## Crystals that contain indium and their volume per atom and density

The table lists 16 crystals that contain indium together with their volume per atom and density, as calculated with optB88-vdW in SIESTA. The mean atomic mass is given by the formula of each crystal and is not an output of the calculations.

| crystal | structure | mean atomic mass (u) | volume per atom (Å³) | density (g/cm³) |
|---|---|---|---|---|
| InSb | zinc blende | 118 | 36.84 | 5.332 |
| InTe | I4/mcm | 121 | 34.32 | 5.865 |
| Ca2InAgSe4 | I-42m | 77 | 31.80 | 4.038 |
| GaIn3TeSe3 | P3m1 | 97 | 30.99 | 5.216 |
| InCuBr4 | C2/m | 83 | 27.85 | 4.949 |
| ZnIn2Ag2S5 | P3m1 | 67 | 25.78 | 4.322 |
| AlInAsP | Pmm2 | 62 | 25.24 | 4.074 |
| GaInP2 | R3m | 62 | 24.16 | 4.236 |
| GaInP2 | P-4m2 | 62 | 23.91 | 4.279 |
| In3Ni3Sn2 | Pmm2 | 95 | 20.77 | 7.575 |
| In2Ni3Sn2 | C2/m | 92 | 18.56 | 8.220 |
| InN | wurtzite | 64 | 16.31 | 6.556 |
| GaIn3N4 | P3m1 | 59 | 15.30 | 6.379 |
| AlGaIn4N6 | P3m1 | 53 | 14.66 | 6.041 |
| YScIn2N4 | Pmm2 | 52 | 13.23 | 6.584 |
| AlGaIn2O6 | Cm | 42 | 12.19 | 5.751 |

- None of the other crystals reaches the volume per atom of InSb, which is 36.84 Å³, and none goes below that of AlGaIn2O6, which is 12.19 Å³.
- On the whole, the volume per atom follows the mean atomic mass upward, although some crystals may not fit the trend.
- Compare In3Ni3Sn2 with ZnIn2Ag2S5. The mean atomic mass is higher for In3Ni3Sn2 (95 u against 67 u), but the volume per atom of In3Ni3Sn2 is smaller (20.77 Å³ against 25.78 Å³).